Substitution energy, distance to the site's neighbours and change in volume per atom of aluminium-doped crystals

For this table I ran UPET with PET-OMat-S on 13 aluminium-doped crystals and took their substitution energy, distance to the site's neighbours and change in volume per atom from the output.

| crystal | crystal structure | defect | substitution energy (eV) | mean distance to neighbours (Å) | change in volume (%) |
|---|---|---|---|---|---|
| Ga2S3 | P6_1 | Al-doped, cell of 30 atoms | −0.975 | 2.29 | −0.184 |
| HfGeO4 | Cmmm | Al-doped, cell of 24 atoms | −1.782 | 1.97 | −0.099 |
| Ge | P6_3/mmc | Al-doped, cell of 36 atoms | 0.234 | 2.49 | 0.024 |
| SiGe3 | P6_3mc | Al-doped, −1.6% biaxial strain in the (0001) plane, cell of 32 atoms | 0.416 | 2.42 | 0.279 |
| Si | diamond | Al-doped, cell of 54 atoms | 0.654 | 2.42 | 0.679 |
| ZnBe6Ni | R-3m | Al-doped, cell of 32 atoms | 0.665 | 2.55 | 3.748 |
| Si7Ge | I-42m | Al-doped, cell of 32 atoms | 0.652 | 2.43 | 1.088 |
| Zn2SeS | P6_3mc | Al-doped, cell of 32 atoms | 0.227 | 2.40 | 0.230 |
| GaCuSe2 | P3m1 | Al-doped, cell of 36 atoms | −0.526 | 2.47 | −0.185 |
| SiO2 | C222_1 | Al-doped, cell of 36 atoms | 1.743 | 1.75 | 1.343 |
| ZrTi3Si4 | Cmc2_1 | Al-doped, cell of 32 atoms | 0.829 | 2.66 | 0.801 |
| LaZn | CsCl type | Al-doped, cell of 32 atoms | −0.041 | 3.26 | 0.235 |
| MgZnO2 | R-3m | Al-doped, cell of 32 atoms | −1.687 | 1.98 | 0.744 |

The spread in change in volume per atom is set by Al-doped ZnBe6Ni, at 3.748 %, and Al-doped GaCuSe2, at −0.185 %. As far as I can see, substitution energy and change in volume per atom tend to rise together here. An exception I noticed is Al-doped Ge: its substitution energy of 0.234 eV is above the −1.687 eV of Al-doped MgZnO2, but its change in volume per atom, 0.024 %, is smaller than the 0.744 % I get for Al-doped MgZnO2. Although Al-doped Si and Al-doped ZnBe6Ni are about level in substitution energy, at 0.654 eV and 0.665 eV, they are well apart in change in volume per atom, at 0.679 % and 3.748 %. The defects are neutral, and their energies are for atoms exchanged with the pure elements.